## Results for films that contain zirconium: surface energy and mean nearest-neighbour distance

Calculations with PBEsol in GPAW provide the surface energy and mean nearest-neighbour distance of 11 films that contain zirconium, which are set out in the table below.

```
crystal	crystal structure	film	surface energy (J/m²)	mean nearest-neighbour distance (Å)
ZrCdN2(10-10)	R-3m	5.7 Å	1.97	2.02
Zr2TiN3(001)	Immm	14.1 Å	2.90	2.15
Zr2Hf3C5(010)	Immm	6.9 Å	1.94	2.27
ZrBeSi(11-20)	P6_3/mmc	7.4 Å	2.53	2.36
ZrTiSi4(010)	Amm2	5.4 Å	2.23	2.51
ZrNi(001)	Cmcm	10.0 Å	2.12	2.56
ZrTiSi2Ge2(100)	C2	8.7 Å	1.66	2.58
ZrAs2(001)	Pnma	9.0 Å	1.45	2.63
ZrGeSb(101)	P4/nmm	6.9 Å	1.37	2.77
ZrAg(100)	P4/nmm	6.9 Å	1.85	2.85
SrZrBi2(11-20)	R-3m	8.6 Å	0.74	2.99
```

- Of all the crystals listed, SrZrBi2(11-20) shows the largest mean nearest-neighbour distance (2.99 Å), while the smallest mean nearest-neighbour distance belongs to ZrCdN2(10-10) (2.02 Å).
- Broadly speaking, the surface energy falls as the mean nearest-neighbour distance rises in this set, so that crystals with a larger mean nearest-neighbour distance mostly show a lower surface energy.
- An exception can be seen in ZrBeSi(11-20) compared with ZrCdN2(10-10), since ZrBeSi(11-20) has a larger mean nearest-neighbour distance (2.36 Å as opposed to 2.02 Å) but a higher surface energy (2.53 J/m² as opposed to 1.97 J/m²).